### Crystals that contain mercury: formation energy and density

For 10 crystals that contain mercury, the table gives the formation energy and density as calculated in the unnamed plane-wave code at the PBEsol level.

| crystal | structure | formation energy (eV/atom) | density (g/cm³) |
|---|---|---|---|
| Cd5HgS6 | P3m1 | -0.569 | 5.3 |
| HgSnPb2Te4 | P2/m | -0.250 | 8.3 |
| Zn3HgTeS3 | Cm | -0.506 | 5.7 |
| ZnHgSe2 | Cm | -0.414 | 6.9 |
| Mg2Hg2TeSe3 | R3m | -0.610 | 5.8 |
| Hg6TeSeS4 | P3m1 | -0.169 | 7.8 |
| Hg2Ge | I4_1/amd | 0.346 | 11.6 |
| Hg5Se4S | R3m | -0.201 | 8.0 |
| ScZrHg6 | P-6m2 | -0.286 | 13.5 |
| InHgPSe | R3m | -0.224 | 6.6 |

The formation energy and the density tend to rise together: a higher formation energy usually comes with a higher density. Hg6TeSeS4 and ScZrHg6 go against this tendency. Hg6TeSeS4 has the higher formation energy (-0.169 eV/atom against -0.286 eV/atom), yet its density is lower: 7.8 g/cm³ against 13.5 g/cm³. The formation energy ranges from -0.610 eV/atom for Mg2Hg2TeSe3 to 0.346 eV/atom for Hg2Ge.